Density, volume per atom and electronic permittivity across crystals that contain beryllium

For 7 crystals that contain beryllium, the density, volume per atom and electronic permittivity were calculated with r2SCAN+D4. The calculations were run in the unnamed code, and the results are collected in the table below.

```
crystal	structure	density (g/cm³)	volume per atom (Å³)	electronic relative permittivity
Be4SO3	P-43m	2.8	8.515	3.66
MgBe2N2	P-3m1	3.1	7.499	4.36
Be4S3O	P-43m	2.5	12.128	4.82
BeS	zinc blende	2.4	14.283	4.96
Be2GaCuS4	I-42m	3.6	16.244	6.01
Be2InCuS4	I-42m	3.9	17.423	6.13
MgBe2As2	P-3m1	4.1	15.686	9.37
```

The electronic permittivity ranges from 3.66 for Be4SO3 to 9.37 for MgBe2As2. Where the electronic permittivity is higher, the volume per atom is mostly larger too. MgBe2N2 and Be4SO3 run against this tendency. MgBe2N2 has the higher electronic permittivity (4.36 against 3.66), yet its volume per atom is smaller (7.499 Å³ against 8.515 Å³).